### Point defects in crystals that contain tantalum: change in volume per atom and distance to the site's neighbours

The table below gives calculated values of the change in volume per atom and distance to the site's neighbours for 12 point defects in crystals that contain tantalum. All calculations used r2SCAN as implemented in VASP.

| crystal | crystal structure | defect | change in volume (%) | mean distance to neighbours (Å) |
|---|---|---|---|---|
| ZrTaSi2 | R-3m | Mo-doped, cell of 28 atoms | -2.2 | 2.49 |
| HfTaC2 | P4/mmm | 25% N | -1.3 | 2.27 |
| Zr3Ta2C5 | R-3m | 5% N | -0.4 | 2.32 |
| Hf2Ta3C5 | R-3m | 20% O | -0.1 | 2.35 |
| Cs2TaCl6 | Fm-3m | Nb-doped, cell of 36 atoms | 0.1 | 2.44 |
| TiTa2Co9 | P4/mmm | 11.1% Ni | 0.2 | 2.52 |
| Ta3Nb2C5 | C2/m | 16.7% Hf | 0.9 | 2.26 |
| Ta2NbN3 | P3 | Sb-doped, cell of 36 atoms | 1.1 | 2.20 |
| Sr2TiTaO6 | P4/mmm | 25% Bi | 1.3 | 2.83 |
| TaNbAs2 | Imm2 | 20% Zr | 1.4 | 2.67 |
| TaNb2CN2 | P3m1 | Cl-doped, cell of 24 atoms | 3.0 | 2.37 |
| LiTaO3 | R3c | Ge-doped, cell of 40 atoms | 3.4 | 2.28 |

Among the crystals listed, the largest distance to the site's neighbours is found for Sr2TiTaO6 with 25% Bi, at 2.83 Å, while Sb-doped Ta2NbN3 has the smallest, at 2.20 Å. In the present data, distance to the site's neighbours and change in volume per atom vary largely independently of each other.

The distance to the site's neighbours hardly distinguishes Ta3Nb2C5 with 16.7% Hf (2.26 Å) from Ge-doped LiTaO3 (2.28 Å), but the change in volume per atom does, at 0.9 % and 3.4 %. A mean distance to the site's neighbours of 2.31 Å is found for the 5 crystals that contain carbon, and one of 2.49 Å for all others.